The following table holds calculated values. It gives the surface energy and mean nearest-neighbour distance for 9 films that contain aluminium. The calculations used PET-OMat-S in UPET.

```
crystal             crystal structure    film  surface energy (J/m²)  mean nearest-neighbour distance (Å)
Al2InAs3(100)                   I-4m2   4.1 Å                  0.497                                 2.46
Al2Ga2SbAs3(11-20)                R3m  10.4 Å                  0.548                                 2.50
Sc3AlInN5(110)                   I4mm   8.9 Å                  0.873                                 2.13
Al3NiAg2(110)                  P4/mmm   4.2 Å                  1.006                                 2.61
Sc3Al(111)                 Cu3Au type  10.1 Å                  1.173                                 3.02
TiAl2(010)                       Cmmm  12.1 Å                  1.535                                 2.72
TaAl2Ni(100)                    I-4m2   7.6 Å                  1.748                                 2.52
Al2RhRu(110)                   P4/mmm   4.2 Å                  2.126                                 2.54
Cr2AlC(11-20)                P6_3/mmc   4.3 Å                  2.623                                 2.09
```

In this table, the mean nearest-neighbour distance and the surface energy show no clear relation. The surface energy ranges from 0.497 J/m² for Al2InAs3(100) to 2.623 J/m² for Cr2AlC(11-20). Al2Ga2SbAs3(11-20) and TaAl2Ni(100) have nearly the same mean nearest-neighbour distance, 2.50 Å and 2.52 Å. Their surface energy differs clearly, with 0.548 J/m² against 1.748 J/m².